Point defects in crystals that contain gallium, computed distance to the site's neighbours and change in volume per atom

Calculated distance to the site's neighbours and change in volume per atom for 18 point defects in crystals that contain gallium follow. Method: PBEsol, program: unnamed code.

```
crystal,crystal structure,defect,mean distance to neighbours (Å),change in volume (%)
AlGa,Pm,"Cd-doped, cell of 32 atoms",2.940,1.314
GaTe,rock salt,"Al-doped, cell of 54 atoms",2.823,0.042
Ga4CdBi4S,Cm,"Hg-doped, cell of 30 atoms",2.815,0.718
Ga2HgSe4,I-4,25% Bi,2.779,7.820
AlGaFe3,R-3m,16.7% Cd,2.708,1.025
Ti10Ga6C,P-31m,5% Ta,2.676,0.309
Ti2GaC,P6_3/mmc,25% Si,2.674,4.717
GaIn4P5,R3m,"Pb-doped, cell of 30 atoms",2.673,1.642
Ga5InAs6,Pm,8.33% Sn,2.639,1.978
Ga6Sb5As,Cm,"Si-doped, cell of 36 atoms",2.626,0.297
GaP,zinc blende,6.25% Na,2.614,2.029
ThGa2,P6/mmm,"Pb-doped, −0.75% biaxial strain in the (0001) plane, cell of 24 atoms",2.577,1.094
VGaC2,P3m1,"Hg-doped, cell of 32 atoms",2.571,1.547
AlGa2In3As3P3,Cm,"Ge-doped, cell of 48 atoms",2.498,0.631
Ga6AsP5,P3m1,20% Ge,2.477,1.996
Al2Ga2InAs5,R3m,"S-doped, cell of 40 atoms",2.475,-0.163
AgGaS2,I-42d,25% In,2.462,3.307
GaIn6P7,R3m,16.7% Ge,2.416,-2.131
```

Sorting by change in volume per atom gives no recognisable pattern in distance to the site's neighbours. Ga2HgSe4 with 25% Bi has the largest change in volume per atom, 7.820 %. GaIn6P7 with 16.7% Ge has the smallest, -2.131 %.